This table holds the mean nearest-neighbour distance, net spin moment per atom and density for 11 crystals of four elements. None of it is measured: the numbers were computed with r2SCAN, using VASP.

```
crystal	structure	mean nearest-neighbour distance (Å)	net moment per atom (μB)	density (g/cm³)
MnFePdPt	P4mm	2.652	2.04	11.7
MgMn6Ge5Sn	P-6m2	2.576	1.14	7.1
HfTiV2Se8	Cmm2	2.501	0.19	5.8
AlInFe2Co4	P4/nmm	2.496	1.30	8.3
K4MgNi3F12	Im-3m	2.158	0.30	3.8
Ba2NiWO6	Fm-3m	2.137	0.20	7.7
Sr2HfRuO6	I4/m	2.124	0.20	7.1
NaLaRu2O6	P4/mmm	2.104	0.40	6.3
La2AlFeO6	Fm-3m	2.054	0.50	6.6
Ti3CrAlN5	Cm	2.042	0.14	5.3
FeSbO2F2	C2/c	1.965	0.00	5.2
```

If you sort by density, you will see the net spin moment per atom climb along with it for most of the crystals, though not for every one. For HfTiV2Se8 and K4MgNi3F12 the rule breaks down. The density is 5.8 g/cm³ for HfTiV2Se8 and 3.8 g/cm³ for K4MgNi3F12, while the net spin moment per atom is 0.19 μB for HfTiV2Se8 and 0.30 μB for K4MgNi3F12, so the net spin moment per atom of HfTiV2Se8 is smaller. For the 4 entries that contain iron, the mean net spin moment per atom comes to 0.96 μB. For all other entries it is 0.37 μB. Whether all of these crystals can be made is not something these calculations reveal. Some of them exist only on paper.